A table of density, effective electron mass and mean nearest-neighbour distance for crystals that contain oxygen

Below are 6 crystals that contain oxygen with their density, effective electron mass and mean nearest-neighbour distance, each calculated with PBE using VASP 6.6.1.

| crystal | structure | density (g/cm³) | electron mass (mₑ) | mean nearest-neighbour distance (Å) |
|---|---|---|---|---|
| ZrHfO4 | P2_12_12 | 7.34 | 1.400 | 2.051 |
| WMoTeO9 | P3m1 | 5.48 | 0.603 | 1.906 |
| ZrHf3O8 | Cmmm | 9.54 | 0.874 | 2.197 |
| Sc4ZnCdO8 | F-43m | 4.48 | 0.379 | 2.104 |
| SiCO4 | F222 | 2.68 | 0.593 | 1.458 |
| ZnCdCo4O8 | F-43m | 6.27 | 1.054 | 1.948 |

The effective electron mass is largest for ZrHfO4, with 1.400 mₑ, and smallest for Sc4ZnCdO8, with 0.379 mₑ. As a rule, the density is higher where the effective electron mass is larger, with some exceptions.

One exception is ZrHfO4, with an effective electron mass of 1.400 mₑ and a density of 7.34 g/cm³, compared with ZrHf3O8, with an effective electron mass of 0.874 mₑ and a density of 9.54 g/cm³. Its effective electron mass is larger, but its density is lower. With almost equal effective electron mass (0.603 mₑ for WMoTeO9, 0.593 mₑ for SiCO4), these two still differ clearly in density: 5.48 g/cm³ against 2.68 g/cm³. PBE usually gives volumes slightly larger than measured, and so densities slightly too low.